Using PBE in Quantum ESPRESSO, we computed the Fermi velocity and density of states near the Fermi level of 14 crystals of space group I4/mmm. The table summarizes what came out. The structures used here were first relaxed with PBEsol. The tabulated values were then calculated on those fixed structures.

| crystal | mean Fermi velocity (×10⁵ m/s) | DOS within 0.2 eV of the Fermi level (states/eV per atom) |
|---|---|---|
| Co3Cu | 2.599 | 1.2 |
| VCo3 | 2.497 | 1.1 |
| Fe2CoNi | 2.994 | 1.0 |
| TiW2 | 4.437 | 0.9 |
| CoCu2 | 3.660 | 0.8 |
| VNi3 | 2.740 | 0.7 |
| W2Mo | 7.350 | 0.5 |
| Hf2Ag | 4.652 | 0.4 |
| InPd3 | 6.443 | 0.4 |
| TaW2 | 8.106 | 0.4 |
| ScCu2 | 5.020 | 0.4 |
| ZnRe2 | 5.197 | 0.4 |
| Cu2Pt | 7.928 | 0.4 |
| Pt2Si | 10.581 | 0.2 |

Of the crystals listed, Co3Cu has the highest density of states near the Fermi level (1.2 states/eV per atom) and Pt2Si has the lowest density of states near the Fermi level (0.2 states/eV per atom). In most rows, a higher density of states near the Fermi level is paired with a lower Fermi velocity. Treat this as a tendency, not a rule. When W2Mo and Hf2Ag are compared, the tendency is reversed: W2Mo has the higher density of states near the Fermi level, 0.5 states/eV per atom against 0.4 states/eV per atom, yet its Fermi velocity is higher, 7.350 ×10⁵ m/s against 4.652 ×10⁵ m/s. TiW2 and VNi3 are a further exception. The density of states near the Fermi level is higher for TiW2 (0.9 states/eV per atom) than for VNi3 (0.7 states/eV per atom), but the Fermi velocity does not follow, since 4.437 ×10⁵ m/s for TiW2 is higher than 2.740 ×10⁵ m/s for VNi3. The mean density of states near the Fermi level is 1.0 states/eV per atom among the 4 crystals that contain cobalt and 0.5 states/eV per atom among those that do not.